Crystals that contain phosphorus compared by elastic constant C33, transverse speed of sound and maximum zone-centre phonon frequency without LO shift

For 10 crystals that contain phosphorus, the elastic constant C33, transverse speed of sound and maximum zone-centre phonon frequency without LO shift were calculated with SevenNet-0 in SevenNet, and the results are collected below.

| crystal | C33 (GPa) | transverse speed of sound (km/s) | max. phonon at Γ, no LO shift (cm⁻¹) |
|---|---|---|---|
| Pb3BPO3 (P6_3/mmc) | 71.55 | 1.61 | 1136.4 |
| NaPF6 (R-3) | 23.90 | 1.87 | 759.3 |
| GaMo4P2C (P-3m1) | 351.50 | 2.59 | 585.3 |
| Zr4HfP3C2 (R-3m) | 211.66 | 3.47 | 432.0 |
| Al3InSb2P2 (R3m) | 85.34 | 2.30 | 423.9 |
| Ta2Co12P7 (P-6) | 261.42 | 2.30 | 408.7 |
| Cu2PF (P-4m2) | 252.46 | 1.74 | 367.1 |
| LuScPCl (R3m) | 44.17 | 1.99 | 300.3 |
| EuZn2AsP (P3m1) | 87.75 | 1.88 | 245.1 |
| Th2BiPTe2 (P-4m2) | 105.93 | 1.52 | 186.7 |

Among these crystals, Th2BiPTe2 has the lowest maximum zone-centre phonon frequency without LO shift, 186.7 cm⁻¹, and Pb3BPO3 the highest, 1136.4 cm⁻¹. Knowing the maximum zone-centre phonon frequency without LO shift of one of these crystals tells us little about its transverse speed of sound. For Zr4HfP3C2 and Al3InSb2P2, the maximum zone-centre phonon frequencies without LO shift nearly agree at 432.0 cm⁻¹ and 423.9 cm⁻¹, while the transverse speeds of sound, 3.47 km/s and 2.30 km/s, are clearly apart.